# On the maximum instantaneous d-shell moment, quasiparticle mass enhancement and maximum lasting d-shell moment of crystals of space group P6_3/mmc that contain nickel

The maximum instantaneous d-shell moment, quasiparticle mass enhancement and maximum lasting d-shell moment of 6 crystals of space group P6_3/mmc that contain nickel were calculated with PBEsol+DMFT by means of w2dynamics. The values are reported in the table below. The structures used here had previously been relaxed with r2SCAN. The calculations assume a paramagnet at 600 K. The mean atomic mass given in the table is not a result of the calculations but follows directly from the formula.

| crystal | mean atomic mass (u) | max. instantaneous moment of a d shell (μB) | mass enhancement | max. lasting moment of a d shell (μB) |
|---|---|---|---|---|
| InNi3 | 72.7 | 1.00 | 1.9 | 0.179 |
| Ni3Sn | 73.7 | 0.98 | 1.5 | 0.092 |
| ZrInNi2 | 80.9 | 1.02 | 1.2 | 0.060 |
| TaNi3 | 89.3 | 1.04 | 1.2 | 0.035 |
| ZrAlNi2 | 58.9 | 1.01 | 1.1 | 0.031 |
| Ta2Al3Ni | 83.6 | 0.99 | 1.1 | 0.048 |

Among the crystals listed, InNi3 has the largest maximum lasting d-shell moment, at 0.179 μB, whereas the smallest maximum lasting d-shell moment, 0.031 μB, belongs to ZrAlNi2. The quasiparticle mass enhancement and the maximum lasting d-shell moment are broadly related in the same sense, a larger quasiparticle mass enhancement usually going with a larger maximum lasting d-shell moment. Comparison of TaNi3 with Ta2Al3Ni shows a departure from this pattern. The quasiparticle mass enhancement of TaNi3 is larger (1.2 compared with 1.1), whereas its maximum lasting d-shell moment is smaller (0.035 μB compared with 0.048 μB).